## Mean nearest-neighbour distance and formation energy of crystals that contain aluminium

Listed here are 14 crystals that contain aluminium with their mean nearest-neighbour distance and formation energy. The values come from calculations with PET-OMat-S, run in UPET 0.3.1.

| crystal | structure | mean nearest-neighbour distance (Å) | formation energy (eV/atom) |
|---|---|---|---|
| Al3CuPt | I4mm | 2.652 | −0.42 |
| MgAl2 | Cmcm | 2.913 | 0.02 |
| AlCu3 | I4/mmm | 2.570 | −0.19 |
| YScAl2N4 | R-3m | 2.170 | −1.40 |
| SrEuAl8 | Cmmm | 2.779 | −0.27 |
| Al3AgPtRh | P4mm | 2.647 | −0.69 |
| Al4NiCuIr2 | Cmmm | 2.551 | −0.68 |
| AlGa2N3 | R3 | 1.928 | −0.83 |
| Ti2NbAl6 | C222 | 2.722 | −0.16 |
| AlGaInP3 | Imm2 | 2.422 | −0.41 |
| Al2GaN3 | P-3m1 | 2.062 | −0.85 |
| Al2Ga7InAs10 | Pm | 2.493 | −0.34 |
| LaAlSi | I4_1md | 2.723 | −0.67 |
| AlIn2P3 | P-3m1 | 2.662 | −0.08 |

Crystals with a higher formation energy tend to have a larger mean nearest-neighbour distance as well. Against the trend, AlCu3 combines a higher formation energy than LaAlSi (−0.19 eV/atom versus −0.67 eV/atom) with a smaller mean nearest-neighbour distance (2.570 Å versus 2.723 Å). Likewise, AlGaInP3 has a higher formation energy than Al3AgPtRh (−0.41 eV/atom compared with −0.69 eV/atom), while its mean nearest-neighbour distance is smaller, at 2.422 Å against 2.647 Å.